**Crystals of space group I-4m2: minimum optical phonon frequency, maximum zone-centre phonon frequency without LO shift and band gap**

The following 11 crystals of space group I-4m2 are listed with their minimum optical phonon frequency, maximum zone-centre phonon frequency without LO shift and band gap, as calculated with PBEsol in the program ABINIT 10.8.3. The mean atomic mass follows from the formula alone and does not come from the calculations.

```
crystal,mean atomic mass (u),min. optical phonon at Γ (cm⁻¹),"max. phonon at Γ, no LO shift (cm⁻¹)",band gap (eV)
HfGeO4,52.5,141,733.08,3.0
AlGa2AsP2,50.5,81,430.48,1.3
Ga3As2P,65.0,63,346.89,0.8
AlGa2As3,65.2,73,372.43,0.8
AlGa2P2N,40.4,107,513.50,0.6
AlGa2SbP2,58.4,63,411.78,0.5
Zn2HgTe3,119.0,29,183.55,0.4
AlGa2Sb3,88.6,48,325.57,0.3
In2BP3,55.6,60,603.30,0.2
AlSb2P3,60.6,-40,423.79,0.0
Ga3SbAs2,80.1,55,248.47,0.0
```

Crystals with a higher minimum optical phonon frequency tend to have a larger band gap as well. One counterexample is In2BP3, whose minimum optical phonon frequency of 60 cm⁻¹ is higher than that of Zn2HgTe3 (29 cm⁻¹), although its band gap, 0.2 eV, is smaller than the 0.4 eV of Zn2HgTe3.

The band gaps given here come from PBEsol, which usually gives smaller values than measurement. In the table of phonon frequencies, negative values stand for imaginary frequencies, which indicate that the structure is not stable in this form.